Calculated minimum direct gap, energy above the bulk, electron affinity and ionisation energy of sheets that contain germanium

This entry collects calculated values of the minimum direct gap, energy above the bulk, electron affinity and ionisation energy for 17 sheets that contain germanium. All calculations were carried out in the unnamed code at the rVV10 level.

| crystal | form | minimum direct gap (eV) | energy above the bulk (J/m²) | electron affinity (eV) | ionisation energy (eV) |
|---|---|---|---|---|---|
| GeSnF4 | 2 layers | 4.05 | 0.47 | 2.63 | 6.44 |
| Ge3SnI8 | single layer | 2.38 | 0.26 | 4.02 | 5.87 |
| TiGeO3 | single layer | 2.31 | 0.30 | 3.84 | 5.86 |
| GePbI2Br2 | 2 layers | 2.08 | 0.26 | 4.46 | 6.41 |
| GeSnI2Br2 | single layer | 2.07 | 0.26 | 4.40 | 6.05 |
| GeS | 4 layers | 1.47 | 0.52 | 3.65 | 5.12 |
| Ge3As2P | single layer | 1.43 | 0.45 | 4.09 | 5.49 |
| PtGeSe2S2 | single layer | 1.28 | 0.43 | 4.95 | 6.06 |
| GeSbTe3 | single layer | 1.10 | 0.39 | 4.51 | 5.14 |
| Sc2Ge2Se5 | single layer | 1.07 | 0.35 | 5.05 | 6.08 |
| GeSnBi4S8 | single layer | 1.00 | 0.36 | 5.42 | 6.13 |
| GeSe | 4 layers | 0.97 | 0.49 | 3.85 | 4.81 |
| GeSnBi4Te8 | 2 layers | 0.55 | 0.42 | 4.56 | 5.11 |
| HfTiGe2Te8 | 2 layers | 0.45 | 0.48 | 4.45 | 4.80 |
| GeBiTe3 | 3 layers | 0.44 | 0.38 | 4.83 | 5.12 |
| TiGeTe6 | single layer | 0.37 | 0.40 | 4.59 | 4.94 |
| GeSnSb4Se8 | 2 layers | 0.27 | 0.40 | 5.09 | 5.33 |

Taken as a whole, the data suggest that a larger electron affinity is usually accompanied by a smaller minimum direct gap. An exception is PtGeSe2S2 compared with HfTiGe2Te8: its electron affinity is larger, 4.95 eV against 4.45 eV, yet its minimum direct gap, 1.28 eV, is larger than the 0.45 eV of HfTiGe2Te8. Among the crystals listed, GeSnF4 has the largest minimum direct gap, at 4.05 eV, and GeSnSb4Se8 the smallest, at 0.27 eV.